Calculated maximum shift of a host atom, outward shift of the neighbours and defect formation energy for point defects in crystals that contain sulfur

This table collects calculated values for 10 point defects in crystals that contain sulfur. The properties shown are maximum shift of a host atom, outward shift of the neighbours and defect formation energy, and every value comes from PBE+D3(BJ) calculations in VASP.

```
crystal     crystal structure                                               defect  max. shift of a host atom (Å)  mean outward shift of neighbours (Å)  defect formation energy (eV)
HfTiSe2S2               P-3m1                   Se-on-S antisite, cell of 24 atoms                            0.0                                  0.04                           0.4
SeS                        P2           S vacancy (next to 2 Se), cell of 23 atoms                            0.4                                 -0.42                           1.2
TiSeS                    P3m1                         Se vacancy, cell of 26 atoms                            0.3                                  0.27                           2.1
In4TeSe2S                P3m1           In vacancy (site 2 of 4), cell of 31 atoms                            1.3                                  0.24                           2.6
Al2SeS                  P-6m2  Al vacancy (next to 1 Al and 3 S), cell of 31 atoms                            1.2                                 -0.61                           3.0
Ga3InSe3S                P3m1                   In-on-S antisite, cell of 32 atoms                            0.1                                  0.04                           3.0
NbW3S8                   Pmm2            S vacancy (site 1 of 4), cell of 23 atoms                            0.0                                 -0.04                           3.7
LiScS2                   P3m1           Li vacancy (3-fold site), cell of 35 atoms                            0.1                                 -0.12                           3.7
Zr2Hf2Se7S                 Pm    S-on-Hf antisite (next to 6 Se), cell of 24 atoms                            0.1                                 -0.06                           5.2
W2SeS3                    R3m   W vacancy (next to 3 S and 3 Se), cell of 23 atoms                            0.1                                 -0.04                           5.4
```

If we compare the maximum shift of a host atom with the defect formation energy, no clear pattern appears. Knowing one of them here does not tell us much about the other. All defects in this section are neutral. Their energies refer to atoms being exchanged with the pure elements.